# The volume per atom and bulk modulus of crystals that contain nickel

For 9 crystals that contain nickel we have calculated the volume per atom and bulk modulus with PET-OMat-S, using UPET, and the results are collected in the following table.

| crystal | volume per atom (Å³) | bulk modulus (GPa) |
|---|---|---|
| Co3Ni3Sn4S4 (Cm) | 16.15 | 84.76 |
| NiPd3Ge4 (Pm) | 15.92 | 121.59 |
| TiNi2RuSi8 (P2/m) | 14.55 | 137.39 |
| NiPd2IrSi4 (Pm) | 14.24 | 162.93 |
| SrZrNi10 (P6/mmm) | 13.47 | 146.14 |
| CoNi4Pt3Si8 (Pm) | 13.36 | 171.17 |
| Ni3Pd (Pmmn) | 12.02 | 185.93 |
| AlNi4 (I4/m) | 11.16 | 186.95 |
| Co2Ni5 (Immm) | 10.77 | 191.11 |

Of all the crystals in the table, Co2Ni5 has the highest bulk modulus, 191.11 GPa, and Co3Ni3Sn4S4 the lowest, 84.76 GPa. On the whole, the volume per atom is smaller where the bulk modulus is higher. This is a tendency, not a strict law. One departure from the rule is found in NiPd2IrSi4, whose bulk modulus of 162.93 GPa is higher than the 146.14 GPa of SrZrNi10, while its volume per atom of 14.24 Å³ is larger than the 13.47 Å³ of SrZrNi10.